# Films with (10-10) faces: ionisation energy, mean nearest-neighbour distance and band gap

This table lists the ionisation energy, mean nearest-neighbour distance and band gap of 11 films with (10-10) faces, as calculated with r2SCAN in the unnamed code.

| crystal | crystal structure | film | ionisation energy (eV) | mean nearest-neighbour distance (Å) | band gap (eV) |
|---|---|---|---|---|---|
| CsIBr2(10-10) | R-3m | 14.8 Å | 6.1 | 2.97 | 2.1 |
| Al2Ga3InSb6(10-10) | P31m | 6.6 Å | 5.2 | 2.65 | 0.8 |
| InP(10-10) | wurtzite | 10.7 Å | 5.4 | 2.51 | 1.4 |
| Al3In3Sb2AsP3(10-10) | P31m | 18.9 Å | 4.6 | 2.50 | 0.7 |
| In2S3(10-10) | R-3c | 5.7 Å | 6.8 | 2.43 | 2.3 |
| Ga2InP3(10-10) | P6_3mc | 6.8 Å | 5.3 | 2.35 | 1.5 |
| CdO(10-10) | wurtzite | 9.4 Å | 5.7 | 2.13 | 0.6 |
| InN(10-10) | wurtzite | 9.3 Å | 5.2 | 2.10 | 0.5 |
| Mg3N2(10-10) | P6_3/mmc | 6.0 Å | 3.4 | 2.03 | 0.7 |
| MgZn3Cd2O6(10-10) | P31m | 15.3 Å | 5.8 | 1.97 | 1.4 |
| Mg2Zn3CdO6(10-10) | P31m | 5.0 Å | 5.9 | 1.92 | 2.3 |

Ionisation energy ranges from 3.4 eV for Mg3N2(10-10) to 6.8 eV for In2S3(10-10). The table shows a tendency for a higher ionisation energy to go along with a larger band gap. One exception is CdO(10-10): its ionisation energy is higher than that of Al2Ga3InSb6(10-10) (5.7 eV against 5.2 eV), yet its band gap is smaller (0.6 eV against 0.8 eV). A further exception is InN(10-10): its ionisation energy of 5.2 eV is higher than the 3.4 eV of Mg3N2(10-10), yet its band gap, 0.5 eV, is smaller than that of Mg3N2(10-10) (0.7 eV). For Ga2InP3(10-10), ionisation energy is 5.3 eV and band gap is 1.5 eV. For InN(10-10), ionisation energy is nearly the same at 5.2 eV, while band gap is clearly different at 0.5 eV.